## Computed Young's modulus and band gap for crystals that contain chlorine

The table below gives the Young's modulus and band gap of 8 crystals that contain chlorine. All values were obtained from WC calculations carried out in SIESTA 5.4.2.

| crystal | structure | Young's modulus (GPa) | band gap (eV) |
|---|---|---|---|
| KNa2Cl3 | Immm | 30.1 | 4.985 |
| Cs2BrCl | Heusler | 30.6 | 4.926 |
| Na3BrCl2 | Immm | 34.2 | 4.515 |
| Ba2BiSbCl2O4 | Amm2 | 57.1 | 2.949 |
| Tl2BrCl | R-3m | 21.9 | 2.031 |
| CsPbBr2Cl | P4/mmm | 25.3 | 1.525 |
| In2BrCl | R-3m | 16.4 | 0.988 |
| NaAuCl2 | P4/mmm | 19.8 | 0.000 |

In general, the Young's modulus tends to be higher where the band gap is larger. KNa2Cl3 and Ba2BiSbCl2O4 depart from this pattern: with 4.985 eV against 2.949 eV, KNa2Cl3 has the larger band gap, yet its Young's modulus of 30.1 GPa is lower than the 57.1 GPa found for Ba2BiSbCl2O4. Values of the Young's modulus range from 16.4 GPa for In2BrCl to 57.1 GPa for Ba2BiSbCl2O4.

As is typical for WC, the calculated band gaps tend to fall below the measured values.